Calculated minimum direct gaps of crystals that contain vanadium

Calculated values (PBE, SIESTA 5.4.2) of the minimum direct gaps for 12 crystals that contain vanadium follow. Mean atomic mass comes from the formula alone, not from the calculations.

```json
[
  {"crystal": "VTl3Se4 (I-43m)", "minimum direct gap (eV)": 1.61, "mean atomic mass (u)": 122.50},
  {"crystal": "Cs2SrV4O12 (P4/mmm)", "minimum direct gap (eV)": 2.58, "mean atomic mass (u)": 39.43},
  {"crystal": "Ta3VO10 (Pmm2)", "minimum direct gap (eV)": 1.52, "mean atomic mass (u)": 53.84},
  {"crystal": "MgV2O6 (C2/m)", "minimum direct gap (eV)": 2.66, "mean atomic mass (u)": 24.69},
  {"crystal": "V2O5 (Pmmn)", "minimum direct gap (eV)": 2.13, "mean atomic mass (u)": 25.98},
  {"crystal": "VInO4 (I4_1/amd)", "minimum direct gap (eV)": 2.29, "mean atomic mass (u)": 38.29},
  {"crystal": "CaTaVO6 (F-43m)", "minimum direct gap (eV)": 0.59, "mean atomic mass (u)": 40.88},
  {"crystal": "NbVO5 (Cm)", "minimum direct gap (eV)": 1.94, "mean atomic mass (u)": 31.98},
  {"crystal": "Ba2VSbO6 (Fm-3m)", "minimum direct gap (eV)": 0.40, "mean atomic mass (u)": 54.34},
  {"crystal": "Na3VO4 (I-42m)", "minimum direct gap (eV)": 3.97, "mean atomic mass (u)": 22.99},
  {"crystal": "VCu3Se2S2 (Cmm2)", "minimum direct gap (eV)": 1.19, "mean atomic mass (u)": 57.96},
  {"crystal": "LuVO4 (I4_1/amd)", "minimum direct gap (eV)": 2.84, "mean atomic mass (u)": 48.32}
]
```

Of all entries, Na3VO4 has the largest minimum direct gap, at 3.97 eV, and Ba2VSbO6 the smallest, at 0.40 eV. On the whole, as mean atomic mass rises, minimum direct gap falls, with some departures. An exception: LuVO4, with mean atomic mass 48.32 u, has a minimum direct gap of 2.84 eV, while V2O5, with mean atomic mass 25.98 u, has 2.13 eV. So LuVO4 has the higher mean atomic mass, but its minimum direct gap is larger.